**Crystals of space group P3m1 compared by elastic constant C12, formation energy and volume per atom**

The following 13 crystals of space group P3m1 were calculated with PET-OMAD-S, using UPET 0.3.1. For each crystal the table shows the elastic constant C12, formation energy and volume per atom.

```
crystal	C12 (GPa)	formation energy (eV/atom)	volume per atom (Å³)
Ti8VAlC3N3	124	-1.162	11.29
ScAl2InN4	114	-1.097	12.60
Y2AlInN4	106	-1.046	15.39
Nb2WCN2	184	-0.900	10.59
Zn2CdSe3	40	-0.617	24.22
Pb2SeS	56	-0.406	33.25
AlIn2As2P	41	-0.263	25.46
AlGa3SbAs3	41	-0.262	24.15
HgCdTe2	35	-0.253	34.44
GaInAs2	43	-0.225	25.50
Hg3Te2S	33	-0.118	31.44
Cu4Ag2AuSn	108	0.175	15.30
Ge4PbC3	60	0.799	16.12
```

Looking at the elastic constant C12 column, the largest value is 184 GPa for Nb2WCN2 and the smallest is 33 GPa for Hg3Te2S. The elastic constant C12 and the volume per atom tend to move in opposite directions here: a higher elastic constant C12 usually comes with a smaller volume per atom. The trend does not hold for Pb2SeS and Zn2CdSe3. The elastic constant C12 is 56 GPa for Pb2SeS and 40 GPa for Zn2CdSe3, while the volume per atom is 33.25 Å³ and 24.22 Å³ respectively, so the volume per atom of Pb2SeS is larger. The 4 crystals that contain nitrogen have a mean elastic constant C12 of 132 GPa, compared with 51 GPa for the others.